**Calculated density and mean nearest-neighbour distance: crystals that contain oxygen**

Calculations with PET-MAD-S 1.6 in UPET gave density and mean nearest-neighbour distance for 16 crystals that contain oxygen. The table collects the results. The mean atomic mass is taken from the formula, not from the calculations.

```
crystal              mean atomic mass (u)  density (g/cm³)  mean nearest-neighbour distance (Å)
SnSiO4 (C222_1)                     35.13             3.57                                 1.68
YScSi2O7 (C2)                       27.46             3.75                                 1.72
Sr2Li2Mg2O5 (P-3m1)                 28.88             4.11                                 2.20
Ba4P2O (Cmce)                       89.61             4.67                                 2.88
Cr2WTeO12 (P4)                      37.96             5.17                                 1.76
ZnAlGaO4 (R3m)                      32.30             5.21                                 1.92
WMoO6 (Cmmm)                        46.97             5.24                                 1.90
Sr2ZrTiO6 (I4/m)                    41.03             5.29                                 2.11
Sn2OF2 (P4_2/nmc)                   58.28             5.62                                 2.23
Ba2WMoO8 (I-4)                      56.87             5.62                                 1.94
In2Ge2O7 (C2/m)                     44.26             5.67                                 1.82
ZrHfO4 (I-4m2)                      55.62             6.50                                 2.07
Sr3ZrHf2O9 (P4/mmm)                 57.00             6.74                                 2.23
ZnWO4 (P2/c)                        52.20             7.93                                 1.87
InAuO (Cmme)                       109.26             9.00                                 2.12
Cd3HgO4 (Pm-3m)                     75.23             9.38                                 2.37
```

The mean atomic mass and the mean nearest-neighbour distance tend to rise together in this table. One exception is ZnWO4. Its mean atomic mass of 52.20 u exceeds the 28.88 u of Sr2Li2Mg2O5. Its mean nearest-neighbour distance, 1.87 Å, is nevertheless smaller than the 2.20 Å of Sr2Li2Mg2O5. At 2.88 Å, Ba4P2O has the largest mean nearest-neighbour distance in the table. At the other end stands SnSiO4, with 1.68 Å.